**Computed density and minimum direct gap, crystals that contain arsenic**

Here we list 14 crystals that contain arsenic together with their density and minimum direct gap. The values are results of r2SCAN calculations that we run in VASP.

```
crystal         structure  density (g/cm³)  minimum direct gap (eV)
Ga2InAs3             P3m1             5.38                    0.273
LuAsO3               R-3c             7.15                    0.297
Zn2Sn2As3P             C2             5.27                    0.532
In6AsP5                Cm             4.86                    0.841
Zn2SiSnAs4            I-4             5.14                    0.975
Al4Sb2AsP            Pmm2             3.74                    0.986
AlGa5As6             P3m1             5.01                    1.073
Ga6SbAsP4            C222             4.66                    1.145
Al2Ga4As3P3          P3m1             4.18                    1.242
Li7VAs4              C2/c             3.11                    1.279
BaCdAsF            P4/nmm             6.08                    1.305
AlInAsP                Pm             4.25                    1.483
NaSrAs       half-Heusler             3.30                    1.971
K3AsS4              I-42m             1.88                    2.653
```

As a rule, where the density is higher, the minimum direct gap is smaller. Compare BaCdAsF with In6AsP5: BaCdAsF has the higher density, 6.08 g/cm³ against 4.86 g/cm³, while its minimum direct gap of 1.305 eV is larger than the 0.841 eV of In6AsP5.